Take 7 crystals of space group P-3m1. Their effective hole mass and band gap were worked out with r2SCAN in the unnamed plane-wave code, and that is what the table shows. All crystal structures had been relaxed with rVV10 before these calculations were run. The mean atomic mass isn't a result of the calculations. It follows directly from the formula.

\begin{tabular}{lrrr}
\hline
crystal & mean atomic mass (u) & hole mass (mₑ) & band gap (eV) \\
\hline
In2Ge2O5 & 50.54 & 1.209 & 0.51 \\
Y2Ge2Te5 & 106.79 & 0.857 & 1.03 \\
Sc2Ge2Te5 & 97.02 & 0.400 & 0.80 \\
ZrSn3Se8 & 89.93 & 0.504 & 0.57 \\
Hf3Se2S4 & 91.29 & 0.349 & 0.97 \\
Ga2Ge2O5 & 40.52 & 1.074 & 0.93 \\
GeBi2Sb2Te7 & 135.61 & 0.073 & 0.48 \\
\hline
\end{tabular}

If you run down the column, In2Ge2O5 has the largest effective hole mass at 1.209 mₑ, and GeBi2Sb2Te7 has the smallest at 0.073 mₑ. If you sort by effective hole mass, the mean atomic masses tend to drop as you go, so a larger effective hole mass mostly goes with a lower mean atomic mass. An exception is Y2Ge2Te5: its effective hole mass is larger than that of Hf3Se2S4 (0.857 mₑ against 0.349 mₑ), yet its mean atomic mass is higher (106.79 u against 91.29 u).